For 9 crystals that contain nitrogen we computed the bulk modulus, volume per atom, longitudinal speed of sound and transverse speed of sound with SevenNet-l3i5 in SevenNet 0.13.0, and the results are collected in the table.

```
crystal             bulk modulus (GPa)  volume per atom (Å³)  longitudinal speed of sound (km/s)  transverse speed of sound (km/s)
PNO (I2_12_12_1)                    48                12.928                                 6.7                               4.5
Cr2MoN3 (P-62c)                    347                 8.881                                 8.5                               4.4
Al3Ga3PN5 (P1)                     148                12.362                                 7.4                               4.0
ZrHfSiN3 (P3m1)                    227                10.607                                 6.4                               3.5
Na3Sc3Ga2N6 (P-6)                   80                13.807                                 6.1                               3.4
Ga3In2N5 (C2)                      152                13.377                                 6.2                               3.3
HfMo2N3 (P6_3/mmc)                 184                10.956                                 5.4                               3.0
Sc6AsN5 (P31m)                     110                16.009                                 6.4                               2.8
TiWN (R3m)                         236                11.946                                 5.3                               2.3
```

A smaller volume per atom is usually found in the crystals with a higher bulk modulus, although not in every case. The tendency does not hold for Sc6AsN5 and PNO. The bulk modulus of Sc6AsN5 is higher, 110 GPa compared with 48 GPa, but its volume per atom, 16.009 Å³, is larger than that of PNO, 12.928 Å³. The highest bulk modulus belongs to Cr2MoN3 (347 GPa), the lowest bulk modulus to PNO (48 GPa).